The table below lists the work function and net spin moment per atom of 11 films with (100) faces, all calculated with PBEsol in GPAW.

| crystal | crystal structure | film | work function (eV) | net moment per atom (μB) |
|---|---|---|---|---|
| FeCo(100) | Cmmm | 7.0 Å | 4.15 | 2.2 |
| FeNi(100) | Pmmn | 6.3 Å | 4.32 | 1.7 |
| MnCoAs(100) | P4/nmm | 3.6 Å | 4.58 | 1.4 |
| CaMn2Ge2(100) | I4/mmm | 3.9 Å | 4.00 | 1.3 |
| FeNi3(100) | I4/mmm | 7.0 Å | 4.83 | 1.2 |
| MgMnGe(100) | P4/nmm | 3.8 Å | 4.12 | 1.0 |
| Ni2Cu(100) | I4/mmm | 3.7 Å | 4.60 | 0.5 |
| VMnSi4(100) | C2/m | 3.8 Å | 4.46 | 0.3 |
| V5S2O8(100) | – | 11 Å, S at the surface | 5.84 | 0.3 |
| NiPdPt3(100) | – | 8 Å, Ni at the surface | 5.24 | 0.3 |
| CeYAg2Se4(100) | C2/m | 12.3 Å | 3.81 | 0.1 |

If you compare the work function with the net spin moment per atom crystal by crystal, no clear trend appears. Of all the crystals in the table, V5S2O8(100) has the largest work function, at 5.84 eV, and CeYAg2Se4(100) the smallest work function, at 3.81 eV.